PBE+U calculations with VASP 6.6.1 were performed for 11 crystals of three elements, and the resulting effective electron mass and band gap are given in the table. All calculations were carried out on structures previously relaxed with PBEsol.

| crystal | structure | electron mass (mₑ) | band gap (eV) |
|---|---|---|---|
| MnNiF4 | Cmmm | 2.36 | 3.3 |
| HfWO5 | Pmc2_1 | 1.79 | 0.8 |
| Cu2Ag3Cl5 | C2/m | 0.39 | 1.2 |
| W3MoS12 | P4 | 0.38 | 0.9 |
| W3MoSe12 | P4 | 0.31 | 0.4 |
| Mg3Zn2O5 | C2/m | 0.29 | 3.3 |
| W3MoO12 | P4 | 0.28 | 1.0 |
| ScIn3O6 | R3 | 0.27 | 2.3 |
| YIn3O6 | R3 | 0.26 | 2.1 |
| Zn3CdO4 | Amm2 | 0.18 | 0.9 |
| GaIn3O6 | R3 | 0.17 | 1.5 |

The largest effective electron mass is found for MnNiF4 (2.36 mₑ), the smallest for GaIn3O6 (0.17 mₑ). Within this table, the band gap shows no systematic dependence on the effective electron mass. The effective electron mass neither rises nor falls consistently in the series W3MoO12 0.28 mₑ, W3MoS12 0.38 mₑ, W3MoSe12 0.31 mₑ, which differs only in one element taken from successive periods of the same group.